**Computed minimum direct gaps for crystals of space group P-3m1**

Using GPAW at the LDA level, I obtained the minimum direct gaps for 7 crystals of space group P-3m1, as tabulated below. All structures were relaxed with r2SCAN prior to the calculations reported here. The mean atomic mass is taken from the formula of each crystal and does not come from the computations.

```
crystal     minimum direct gap (eV)  mean atomic mass (u)
ScAl2GaO6                       3.4                  26.5
LaAl2BiO6                       2.4                  49.8
MgZn2O3                         1.9                  33.8
Hf2SN2                          1.8                  83.4
Hf2SeN2                         1.7                  92.8
NaLi2LaSb2                      0.9                  69.9
Pb6Te5Se                        0.6                 163.3
```

- In terms of minimum direct gap, ScAl2GaO6 (3.4 eV) and Pb6Te5Se (0.6 eV) mark the two ends of the set.
- I observe a tendency for the minimum direct gap to decrease as the mean atomic mass increases, with some exceptions.
- Compare LaAl2BiO6 and MgZn2O3. The mean atomic mass of LaAl2BiO6 is higher (49.8 u against 33.8 u), but its minimum direct gap is larger (2.4 eV against 1.9 eV), contrary to the tendency.
- The mean minimum direct gap is 2.6 eV for the 3 crystals that contain oxygen and 1.2 eV for those that do not.